## Crystals of space group P3m1: calculated c-axis Drude plasma energy and mean nearest-neighbour distance

Here we have 8 crystals of space group P3m1, and for each of them the c-axis Drude plasma energy and mean nearest-neighbour distance as calculated with r2SCAN. The calculations were run in the unnamed code.

```
crystal	c-axis Drude plasma energy (eV)	mean nearest-neighbour distance (Å)
In2AuPd2	4.99	2.69
Ti2AlRu	2.41	2.63
PtTeSe	2.57	2.61
AlWMoC	2.89	2.32
HfTaCN	4.51	2.23
TaNb2CN2	1.71	2.23
Zr2Ta2CN	2.56	2.22
Ti2Ta2CN	3.48	2.14
```

The highest c-axis Drude plasma energy in the table belongs to In2AuPd2, at 4.99 eV, and the lowest to TaNb2CN2, at 1.71 eV. The mean nearest-neighbour distance and the c-axis Drude plasma energy do not appear to be connected in any evident way here. Compare HfTaCN with Zr2Ta2CN. The mean nearest-neighbour distance is almost equal (2.23 Å against 2.22 Å), while the c-axis Drude plasma energy is 4.51 eV for the one and 2.56 eV for the other.